Here we compare 6 fluorine-doped crystals by their density of states near the Fermi level, change in volume per atom and distance to the site's neighbours. All values come from calculations with PBEsol in GPAW.

| crystal | crystal structure | defect | DOS within 0.4 eV of the Fermi level (states/eV per atom) | change in volume (%) | mean distance to neighbours (Å) |
|---|---|---|---|---|---|
| K2TiCuS4 | P-6m2 | F-doped, cell of 32 atoms | 0.40 | 1.09 | 3.07 |
| ZrGaH3 | Cmcm | F-doped, cell of 30 atoms | 0.20 | 2.96 | 2.19 |
| HfWC | P3m1 | F-doped, cell of 27 atoms | 0.48 | 1.27 | 2.36 |
| Hf2HC | R-3m | F-doped, cell of 28 atoms | 0.44 | 0.08 | 2.35 |
| TiH2 | fluorite | F-doped, cell of 24 atoms | 0.53 | 4.21 | 2.01 |
| LuH2 | fluorite | F-doped, cell of 24 atoms | 0.21 | 2.11 | 2.23 |

- The change in volume per atom and the distance to the site's neighbours tend to move in opposite directions: a larger change in volume per atom usually comes with a smaller distance to the site's neighbours.
- The tendency does not hold for F-doped K2TiCuS4 and F-doped Hf2HC. Although F-doped K2TiCuS4 has a larger change in volume per atom (1.09 % against 0.08 %), its distance to the site's neighbours is larger than that of F-doped Hf2HC (3.07 Å against 2.35 Å).
- The smallest change in volume per atom belongs to F-doped Hf2HC (0.08 %), the largest change in volume per atom to F-doped TiH2 (4.21 %).